# Calculated ionisation energy, band gap and mean nearest-neighbour distance for films with (110) faces that contain selenium

This table contains calculated values of the ionisation energy, band gap and mean nearest-neighbour distance for 9 films with (110) faces that contain selenium. The calculations were made with PBEsol in VASP.

| crystal | crystal structure | film | ionisation energy (eV) | band gap (eV) | mean nearest-neighbour distance (Å) |
|---|---|---|---|---|---|
| TlCuSe2(110) | I-42d | 8.3 Å | 4.936 | 0.19 | 2.412 |
| TiSnSe4(110) | Imma | 5.2 Å | 5.588 | 0.43 | 2.483 |
| SnSe(110) | – | 8 Å, Se at the surface | 4.555 | 0.61 | 2.772 |
| Pb3TeSe2(110) | I4/mmm | 6.2 Å | 4.350 | 0.92 | 2.884 |
| SrMgSe2(110) | P4/mmm | 14.8 Å | 4.444 | 0.97 | 2.816 |
| Ga2SeS(110) | Pmn2_1 | 10.4 Å | 5.690 | 1.39 | 2.332 |
| ZnSe(110) | zinc blende | 15.9 Å | 5.653 | 1.59 | 2.414 |
| Zn3Se2S(110) | – | 12 Å, S at the surface | 5.714 | 1.67 | 2.355 |
| LiInSe2(110) | I-42d | 6.3 Å | 5.754 | 1.82 | 2.506 |

Where the ionisation energy is higher, the band gap is usually larger too. TlCuSe2(110) does not follow this tendency. Compared with Pb3TeSe2(110), it has the higher ionisation energy (4.936 eV against 4.350 eV), but the smaller band gap (0.19 eV against 0.92 eV).